### Crystals of space group I-42m that contain sulfur: effective electron mass and effective hole mass

For 11 crystals of space group I-42m that contain sulfur, the table gives effective electron mass and effective hole mass as calculated with PBEsol in GPAW. The mean atomic mass is not a result of the calculations but follows directly from the formula.

```
crystal    mean atomic mass (u)  electron mass (mₑ)  hole mass (mₑ)
TaCu3S4                   62.48               0.460           0.642
Na2CdSnS4                 50.67               0.246           0.804
Li3PS4                    22.50               1.141           1.298
LiGa2AgS4                 47.81               0.227           0.834
Na2SrGeS4                 41.81               0.517           1.230
Cd4TeSeS2                 90.04               0.071           0.178
K2CdSiS4                  43.37               0.286           1.475
GaCd2AgS4                 66.33               0.117           0.353
ZnCu2GeS4                 49.17               0.103           0.247
ZrHf3S8                   73.60               0.220           0.389
HfCdCu2S4                 68.28               0.668           1.270
```

As a rule, a larger effective electron mass goes with a larger effective hole mass in this table. TaCu3S4 runs against this: its effective electron mass is larger than that of LiGa2AgS4 (0.460 mₑ against 0.227 mₑ), yet its effective hole mass, 0.642 mₑ, is smaller than the 0.834 mₑ of LiGa2AgS4.

Calculations of this kind do not show whether all of these crystals can be made, and some of them exist only on paper.